We ran HSE06 calculations in VASP for 9 sheets that contain selenium. The table shows the resulting band gap, electron affinity and ionisation energy. The geometries come from an earlier relaxation with LDA.

| crystal | band gap (eV) | electron affinity (eV) | ionisation energy (eV) |
|---|---|---|---|
| GaInSe3 | 0.567 | 5.8 | 6.400 |
| Hf3Se5S | 1.177 | 4.8 | 5.976 |
| Zr2PtSe6 | 1.217 | 4.4 | 5.627 |
| Cd2SeS | 1.303 | 4.1 | 5.401 |
| BiSbTeSe2 | 1.323 | 4.5 | 5.865 |
| Ge4Se3S | 1.401 | 3.1 | 4.452 |
| Ge4SeS3 | 1.667 | 2.9 | 4.600 |
| Sc2TeSe2 | 1.706 | 4.3 | 5.967 |
| MoSe2 | 2.221 | 3.5 | 5.723 |

On the whole, the band gap is smaller in crystals whose electron affinity is larger. Sc2TeSe2 and Ge4Se3S go against this tendency. Sc2TeSe2 has the larger electron affinity (4.3 eV against 3.1 eV), but its band gap is larger (1.706 eV against 1.401 eV). MoSe2 has the largest band gap here (2.221 eV). GaInSe3 has the smallest (0.567 eV).